The table covers 12 films that contain silicon. Its columns give the mean nearest-neighbour distance and work function. Every value comes from a calculation with PBE in VASP 6.6.1.

```
crystal,crystal structure,film,mean nearest-neighbour distance (Å),work function (eV)
ZrTiSi4(001),–,"9 Å, Zr at the surface",2.565,3.44
ZrSi(010),Pnma,9.5 Å,2.566,3.51
Sc2Pt3Si2(010),Pbam,8.7 Å,2.553,3.74
TiSi(100),Cmmm,7.3 Å,2.629,3.89
Zr2AlSi(010),–,"8 Å, Al at the surface",2.623,3.97
TiTaSi2(100),Immm,8.9 Å,2.565,4.04
NbSiAs(100),P4/nmm,7.0 Å,2.578,4.44
HfIrSi2(100),Pmn2_1,12.1 Å,2.513,4.46
TaIrSi2(100),Pmn2_1,10.3 Å,2.479,4.48
LaMn2Si2(101),I4/mmm,11.3 Å,2.500,4.55
Ni2SiGe(010),Pmn2_1,5.3 Å,2.355,4.67
Mg6Be4Si5(110),–,"11 Å, Be at the surface",2.522,4.95
```

- In work function, Mg6Be4Si5(110) leads the table with 4.95 eV. ZrTiSi4(001) comes last with 3.44 eV.
- In most pairs of crystals, the one with the larger work function has the smaller mean nearest-neighbour distance.
- NbSiAs(100) is an exception. Its work function is larger than that of Sc2Pt3Si2(010), 4.44 eV against 3.74 eV. Yet its mean nearest-neighbour distance is larger, 2.578 Å against 2.553 Å.